## Maximum shift of a host atom, maximum gap near the Fermi level, defect formation energy and outward shift of the neighbours of point defects in crystals that contain zinc

For 6 point defects in crystals that contain zinc, maximum shift of a host atom, maximum gap near the Fermi level, defect formation energy and outward shift of the neighbours were calculated with PBEsol in VASP, and the table gives the results.

```
crystal,crystal structure,defect,max. shift of a host atom (Å),max. gap near the Fermi level (eV),defect formation energy (eV),mean outward shift of neighbours (Å)
MgZnO2,P-4m2,"O vacancy, cell of 31 atoms",0.25,2.10,4.834,-0.10
MgZn3O4,I-42m,"O vacancy, +2.4% biaxial strain in the (001) plane, cell of 31 atoms",0.29,1.49,4.321,-0.14
Zn3SeS2,C222_1,"S vacancy (site 2 of 2), cell of 23 atoms",0.67,1.73,3.663,-0.10
ZnTe,zinc blende,"Te-on-Zn antisite, cell of 32 atoms",0.43,0.86,1.817,0.30
ZnIn2Se4,I-4,"In-on-Zn antisite, cell of 35 atoms",0.17,0.81,0.972,0.17
ZnCd2HgS4,P3m1,"Cd-on-Zn antisite, cell of 32 atoms",0.15,0.53,0.167,0.14
```

Of all entries, the O vacancy in MgZnO2 has the largest maximum gap near the Fermi level (2.10 eV) and the Cd-on-Zn antisite in ZnCd2HgS4 the smallest (0.53 eV). A larger maximum gap near the Fermi level tends to go with a higher defect formation energy, though not without exceptions. The tendency fails for the S vacancy in Zn3SeS2 and the O vacancy in MgZn3O4: maximum gap near the Fermi level 1.73 eV against 1.49 eV, defect formation energy 3.663 eV against 4.321 eV. The crystal with the larger maximum gap near the Fermi level, the S vacancy in Zn3SeS2, has the lower defect formation energy.